# Crystals of space group P4/nmm, calculated mean nearest-neighbour distance, density and band gap

The table below lists the mean nearest-neighbour distance, density and band gap of 14 crystals of space group P4/nmm, calculated with vdW-DF-cx in SIESTA. The mean atomic mass needed no calculation beyond the formula.

```
crystal,mean nearest-neighbour distance (Å),density (g/cm³),mean atomic mass (u),band gap (eV)
KLiTe,3.0885,3.23,58,2.574
ZrPdPb2,2.9459,11.36,153,0.000
BaHBr,2.8858,4.95,73,3.339
KLiSe,2.8856,2.83,42,2.754
HfSiTe,2.7661,8.51,111,0.000
KLiS,2.7621,2.00,26,3.299
LaIO,2.7498,6.09,94,3.224
BaMgAsF,2.6809,4.60,64,1.728
BiBrO,2.6265,8.25,102,1.969
TiCu,2.5694,6.66,56,0.000
LaFeSi,2.5479,6.39,74,0.000
BaHfN2,2.2238,8.05,86,1.124
NbCrN,2.0597,7.97,53,0.000
VN,2.0349,6.26,32,0.000
```

Along KLiS 3.299 eV, KLiSe 2.754 eV, KLiTe 2.574 eV, with one element stepping down its group, each step lowered the band gap. Crystals with a larger band gap mostly had a lower density, though not in every case.

BiBrO and VN went against the tendency. The band gap was larger for BiBrO (1.969 eV) than for VN (0.000 eV), while the density of BiBrO (8.25 g/cm³) was higher than that of VN (6.26 g/cm³). For the 3 crystals that contain lithium, the mean band gap came to 2.876 eV, compared with 1.035 eV for the others.